Results for crystals that contain sulfur: mean nearest-neighbour distance, maximum zone-centre phonon frequency without LO shift and minimum optical phonon frequency

Each of the 11 crystals that contain sulfur in the table was calculated with MACE-MPA-0 in MACE, and the columns give the resulting mean nearest-neighbour distance, maximum zone-centre phonon frequency without LO shift and minimum optical phonon frequency.

```
crystal,mean nearest-neighbour distance (Å),"max. phonon at Γ, no LO shift (cm⁻¹)",min. optical phonon at Γ (cm⁻¹)
Li6S2ICl (P4/mmm),2.52,577,-150.5
Si2GeS6 (C222),2.17,476,-73.7
CaPdSO (Pmmm),2.33,427,-183.1
Sr4ScNbS8 (C2/m),2.61,392,-92.0
LaLuS3 (C2/m),2.72,320,-64.8
Zn3PbS4 (R3m),2.42,316,13.7
Zr2Hf2SnS10 (R-3m),2.59,305,26.3
Sn5Te2SeS2 (I4mm),2.87,219,-103.6
Pb2SeS (P2_1/m),3.03,217,23.0
Hg2SeS (P-4m2),2.64,202,16.9
CdPb2Se2S (Immm),2.88,195,-66.5
```

The largest mean nearest-neighbour distance in the table belongs to Pb2SeS (3.03 Å), the smallest to Si2GeS6 (2.17 Å). Most crystals with a higher maximum zone-centre phonon frequency without LO shift show a smaller mean nearest-neighbour distance, although the pattern is not strict. Li6S2ICl has a higher maximum zone-centre phonon frequency without LO shift than CaPdSO (577 cm⁻¹ against 427 cm⁻¹), yet its mean nearest-neighbour distance is larger: 2.52 Å against 2.33 Å. In this table, imaginary phonon frequencies are listed as negative numbers. Any such entry shows that the structure is unstable in its current form.